### Defect formation energy and maximum shift of a host atom for a set of point defects in crystals that contain germanium

For 13 point defects in crystals that contain germanium, the defect formation energy and maximum shift of a host atom below were computed with PBEsol using GPAW.

| crystal | crystal structure | defect | defect formation energy (eV) | max. shift of a host atom (Å) |
|---|---|---|---|---|
| Ba2SiGe | Amm2 | Ge-on-Si antisite, cell of 28 atoms | -0.3 | 0.0 |
| Ge | diamond | F interstitial, cell of 33 atoms | -1.8 | 0.0 |
| SiGe3 | P3m1 | Si-on-Ge antisite (site 6 of 6), cell of 32 atoms | 0.1 | 0.0 |
| SiGe5 | P3m1 | Ge-on-Si antisite, cell of 24 atoms | 0.1 | 0.0 |
| HfTi3Ge4 | Pmmm | Hf-on-Ti antisite (next to 8 Ge and 4 Ti), cell of 32 atoms | 0.1 | 0.1 |
| Si3GeO8 | Cmmm | Ge-on-Si antisite (site 1 of 2), cell of 24 atoms | 3.1 | 0.1 |
| CoGe | P2_13 | Ge vacancy, cell of 31 atoms | 1.5 | 0.1 |
| GeSb2Te4 | – | Ge-on-Te antisite (next to 3 Sb), sheet, cell of 28 atoms | 1.2 | 0.2 |
| Si2Ge5C | P3m1 | C-on-Si antisite (site 1 of 2), cell of 32 atoms | 1.6 | 0.3 |
| Si7Ge5 | Cm | Si vacancy (site 4 of 7), cell of 23 atoms | 2.8 | 0.3 |
| Ge7C | P3m1 | C-on-Ge antisite (site 3 of 7), cell of 32 atoms | 2.3 | 0.4 |
| Si4Ge3Sn | Pmm2 | Sn vacancy, cell of 31 atoms | 2.7 | 0.7 |
| SiGe2 | C2/m | Ge vacancy (site 3 of 4), cell of 35 atoms | 2.6 | 2.1 |

At the extremes of defect formation energy stand the Ge-on-Si antisite in Si3GeO8 with 3.1 eV and the F interstitial in Ge with -1.8 eV. In most pairs of crystals, the one with the higher defect formation energy also has the larger maximum shift of a host atom. The Ge-on-Si antisite in Si3GeO8 goes against this: its defect formation energy is higher than that of the C-on-Ge antisite in Ge7C (3.1 eV against 2.3 eV), yet its maximum shift of a host atom is smaller (0.1 Å against 0.4 Å).

The defects are neutral, and their energies are for atoms exchanged with the pure elements.